This table reports calculated minimum direct gap, density and volume per atom for 13 crystals of space group P3m1. The calculations used LDA in GPAW.

```
crystal     minimum direct gap (eV)  density (g/cm³)  volume per atom (Å³)
Zn2Be2SeS3                     2.41            3.987                 16.87
AlIn2As3                       0.22            5.216                 25.54
ScGa2N3                        2.29            5.123                 12.23
AlIn2P3                        1.20            4.197                 23.05
Mg4TeSeS2                      1.38            3.052                 25.02
CaGeBH                         1.69            4.087                 12.65
Al2SbP                         0.34            3.584                 23.94
CaGaGeH                        0.87            4.628                 16.46
TiPI                           0.67            5.121                 22.24
Al2Ga2Se3S                     1.35            4.185                 22.93
ScGaN2                         2.39            4.718                 12.55
WMoSe2S2                       1.51            7.653                 18.15
GaInTeSe                       0.28            5.760                 28.19
```

With 28.19 Å³, GaInTeSe shows the largest volume per atom of the crystals listed, whereas ScGa2N3 shows the smallest volume per atom, 12.23 Å³. Across the table, volume per atom and minimum direct gap tend to run in opposite directions: crystals with a larger volume per atom mostly have a smaller minimum direct gap.

Comparing Mg4TeSeS2 with TiPI gives a counterexample. The volume per atom of Mg4TeSeS2 (25.02 Å³) exceeds that of TiPI (22.24 Å³), while the minimum direct gap of Mg4TeSeS2 (1.38 eV) is larger than that of TiPI (0.67 eV). A similar departure occurs for Zn2Be2SeS3 and ScGa2N3. Although Zn2Be2SeS3 has the larger volume per atom (16.87 Å³, compared with 12.23 Å³ for ScGa2N3), the minimum direct gap of Zn2Be2SeS3 is larger, at 2.41 eV against 2.29 eV. Averaged over the 3 crystals that contain indium, the volume per atom is 25.59 Å³. For the remaining crystals, the mean is 18.30 Å³. It should be kept in mind that such calculations do not show whether every crystal listed can be made. Some have so far been described only on paper.